Calculated ionisation energy and minimum direct gap of films that contain indium

For 17 films that contain indium, the ionisation energy and minimum direct gap were calculated in Quantum ESPRESSO 7.5 at the PBE level and are listed below. Relaxation of the crystal structures had been carried out with PBEsol beforehand.

\begin{tabular}{lrrrr}
\hline
crystal & crystal structure & film & ionisation energy (eV) & minimum direct gap (eV) \\
\hline
Al8In2O15(0001) & – & 11 Å, In at the surface & 4.50 & 2.06 \\
GaInP2(110) & I-42d & 8.0 Å & 5.29 & 1.61 \\
AlInAsP(11-20) & R3m & 8.1 Å & 5.30 & 1.58 \\
In2O3(0001) & – & 10 Å, In at the surface & 6.56 & 1.51 \\
InI(001) & – & 12 Å, In at the surface & 5.07 & 1.49 \\
In2IBr(110) & Amm2 & 9.8 Å & 4.78 & 1.48 \\
In2AsP(11-20) & P3m1 & 8.4 Å & 5.23 & 1.33 \\
AlGaInN3(010) & Cm & 14.7 Å & 5.22 & 1.27 \\
GaInSb2(11-20) & P3m1 & 8.9 Å & 4.73 & 1.14 \\
InTlS2(11-20) & R-3m & 7.7 Å & 5.48 & 1.05 \\
In2SbP(11-20) & R3m & 8.7 Å & 4.83 & 0.94 \\
GaInN2(11-20) & – & 7 Å, Ga at the surface & 5.65 & 0.91 \\
InTe(110) & C2/m & 8.3 Å & 5.14 & 0.84 \\
InSb(110) & zinc blende & 11.5 Å & 4.49 & 0.65 \\
Al2InN3(10-10) & – & 8 Å, In at the surface & 4.72 & 0.54 \\
GaIn2As3(010) & Cc & 19.0 Å & 4.83 & 0.49 \\
InN(10-10) & wurtzite & 12.3 Å & 5.13 & 0.25 \\
\hline
\end{tabular}

There is no evident trend linking minimum direct gap to ionisation energy in the data below. Minimum direct gap ranges from 0.25 eV for InN(10-10) up to 2.06 eV for Al8In2O15(0001). With an ionisation energy of 4.78 eV for In2IBr(110) and 4.72 eV for Al2InN3(10-10), the two are close in ionisation energy. Their minimum direct gaps, 1.48 eV and 0.54 eV, are not.